Here we have 7 crystals of two elements. For each one, the formation energy, density and volume per atom were calculated with PET-MAD-S 1.6 in UPET.

```json
[
  {"crystal": "IrSi", "structure": "P2_13", "formation energy (eV/atom)": -0.624, "density (g/cm³)": 13.72, "volume per atom (Å³)": 13.34},
  {"crystal": "TaIr2", "structure": "P6_422", "formation energy (eV/atom)": -0.479, "density (g/cm³)": 19.98, "volume per atom (Å³)": 15.66},
  {"crystal": "MgAg3", "structure": "Cu3Au type", "formation energy (eV/atom)": -0.124, "density (g/cm³)": 8.20, "volume per atom (Å³)": 17.60},
  {"crystal": "Zr2Rh", "structure": "I4/mcm", "formation energy (eV/atom)": -0.597, "density (g/cm³)": 7.93, "volume per atom (Å³)": 19.92},
  {"crystal": "Ca2As", "structure": "I4/mmm", "formation energy (eV/atom)": -1.117, "density (g/cm³)": 3.17, "volume per atom (Å³)": 27.06},
  {"crystal": "Na5Li", "structure": "P-3m1", "formation energy (eV/atom)": 0.020, "density (g/cm³)": 0.96, "volume per atom (Å³)": 35.28},
  {"crystal": "GeTe", "structure": "zinc blende", "formation energy (eV/atom)": 0.227, "density (g/cm³)": 4.39, "volume per atom (Å³)": 37.89}
]
```

Put the density next to the volume per atom. Where the density is higher, the volume per atom is mostly smaller. Compare TaIr2 with IrSi. The density is 19.98 g/cm³ for TaIr2 and 13.72 g/cm³ for IrSi. The volume per atom is 15.66 Å³ for TaIr2 and 13.34 Å³ for IrSi. So here the trend breaks, since the volume per atom of TaIr2 is larger. Compare TaIr2 with IrSi. The atoms of TaIr2 have more room each. But they weigh more on average: 188.5 u versus 110.2 u. Since density is mass per atom over volume per atom, that mass wins out. So TaIr2 ends up denser. In the table, TaIr2 has the highest density. That value is 19.98 g/cm³. At the other end sits Na5Li, with 0.96 g/cm³.